The following table gives calculated values for the defect formation energy and maximum shift of a host atom of 10 point defects in crystals that contain zirconium. The calculations were carried out in UPET with PET-MAD-S 1.6.

| crystal | crystal structure | defect | defect formation energy (eV) | max. shift of a host atom (Å) |
|---|---|---|---|---|
| Zr | hcp | N interstitial, cell of 37 atoms | -4.15 | 0.034 |
| ZrMoN2 | P-6m2 | Zr-on-Mo antisite, cell of 36 atoms | -2.78 | 0.078 |
| ZrHfTiN3 | P3m1 | Ti vacancy, cell of 23 atoms | 2.89 | 0.098 |
| ZrHfTi2N4 | Pmmm | Hf vacancy, cell of 31 atoms | 3.38 | 0.126 |
| ZrSi2 | Cmcm | Zr vacancy, cell of 29 atoms | 2.03 | 0.168 |
| Zr3CN2 | P-3m1 | N interstitial, cell of 37 atoms | 1.88 | 0.193 |
| MgZr2PbS6 | Pmm2 | Pb interstitial, cell of 31 atoms | 0.22 | 0.433 |
| ZrTe | WC type | Te interstitial, cell of 37 atoms | 4.61 | 0.437 |
| Zr8CN7 | C2/m | C interstitial, cell of 33 atoms | 4.06 | 0.626 |
| Zr4CN3 | Pm-3m | C interstitial, cell of 33 atoms | 4.13 | 1.275 |

The table suggests a connection between defect formation energy and maximum shift of a host atom. Crystals with a higher defect formation energy usually show a larger maximum shift of a host atom as well. The trend does not hold for the Ti vacancy in ZrHfTiN3 and the Pb interstitial in MgZr2PbS6. Although the defect formation energy of the Ti vacancy in ZrHfTiN3 is higher (2.89 eV compared with 0.22 eV), its maximum shift of a host atom of 0.098 Å is smaller than the 0.433 Å of the Pb interstitial in MgZr2PbS6. The same kind of deviation appears for the Hf vacancy in ZrHfTi2N4 and the N interstitial in Zr3CN2. The defect formation energy is higher for the Hf vacancy in ZrHfTi2N4 (3.38 eV) than for the N interstitial in Zr3CN2 (1.88 eV), and yet the Hf vacancy in ZrHfTi2N4 has the smaller maximum shift of a host atom, 0.126 Å compared with 0.193 Å. Of the crystals in the table, the C interstitial in Zr4CN3 has the largest maximum shift of a host atom, 1.275 Å, and the N interstitial in Zr has the smallest, 0.034 Å. A similar defect formation energy does not imply a similar maximum shift of a host atom, as the C interstitial in Zr8CN7 (4.06 eV, 0.626 Å) and the C interstitial in Zr4CN3 (4.13 eV, 1.275 Å) show. If we separate the 3 crystals that contain carbon from the rest, we find an average maximum shift of a host atom of 0.698 Å for this group and 0.196 Å for the remaining crystals. The defects considered here are neutral, and their energies refer to atoms exchanged with the pure elements.